Computed gap between filled and empty levels and maximum atomic spin moment of point defects in crystals that contain bromine

The table lists gap between filled and empty levels and maximum atomic spin moment for 10 point defects in crystals that contain bromine. We compute every value with HSEsol, running VASP 6.6.1. Before these calculations, we relax the crystal structures with a different method, PBE.

```json
[
  {"crystal": "Cs3Sb2Br9", "crystal structure": "P-3m1", "defect": "25% Mg", "gap between filled and empty levels (eV)": 0.1, "max. spin moment of an atom (μB)": 0.1},
  {"crystal": "RbBr", "crystal structure": "Immm", "defect": "Ca-doped, +3% biaxial strain in the (110) plane, cell of 32 atoms", "gap between filled and empty levels (eV)": 0.0, "max. spin moment of an atom (μB)": 0.0},
  {"crystal": "CsK3Br4", "crystal structure": "Im-3m", "defect": "25% Se", "gap between filled and empty levels (eV)": 0.8, "max. spin moment of an atom (μB)": 0.5},
  {"crystal": "MoBr2O2", "crystal structure": "–", "defect": "25% Cl, sheet", "gap between filled and empty levels (eV)": 1.0, "max. spin moment of an atom (μB)": 0.8},
  {"crystal": "InBr", "crystal structure": "Cmcm", "defect": "Cd-doped, cell of 24 atoms", "gap between filled and empty levels (eV)": 0.6, "max. spin moment of an atom (μB)": 0.2},
  {"crystal": "Zr2BrN2Cl", "crystal structure": "–", "defect": "V-doped, sheet, cell of 24 atoms", "gap between filled and empty levels (eV)": 2.1, "max. spin moment of an atom (μB)": 1.0},
  {"crystal": "CuHgSBr", "crystal structure": "Pmma", "defect": "12.5% Se", "gap between filled and empty levels (eV)": 0.3, "max. spin moment of an atom (μB)": 0.2},
  {"crystal": "BiBr3", "crystal structure": "–", "defect": "12.5% Ti, sheet", "gap between filled and empty levels (eV)": 2.5, "max. spin moment of an atom (μB)": 0.9},
  {"crystal": "ZnSnBr6", "crystal structure": "–", "defect": "Al-doped, sheet, cell of 32 atoms", "gap between filled and empty levels (eV)": 0.4, "max. spin moment of an atom (μB)": 0.1},
  {"crystal": "Li6BrClO2", "crystal structure": "P4/mmm", "defect": "Li vacancy (2-fold site), cell of 29 atoms", "gap between filled and empty levels (eV)": 0.3, "max. spin moment of an atom (μB)": 0.4}
]
```

The table shows a clear tendency. Crystals whose maximum atomic spin moment is larger mostly have a gap between filled and empty levels that is larger too. One exception shows up with CuHgSBr with 12.5% Se and Al-doped ZnSnBr6: CuHgSBr with 12.5% Se has the larger maximum atomic spin moment (0.2 μB against 0.1 μB), and still its gap between filled and empty levels is smaller, 0.3 eV against 0.4 eV. Of all these crystals, Ca-doped RbBr shows the smallest maximum atomic spin moment at 0.0 μB, while V-doped Zr2BrN2Cl reaches 1.0 μB, the largest maximum atomic spin moment here.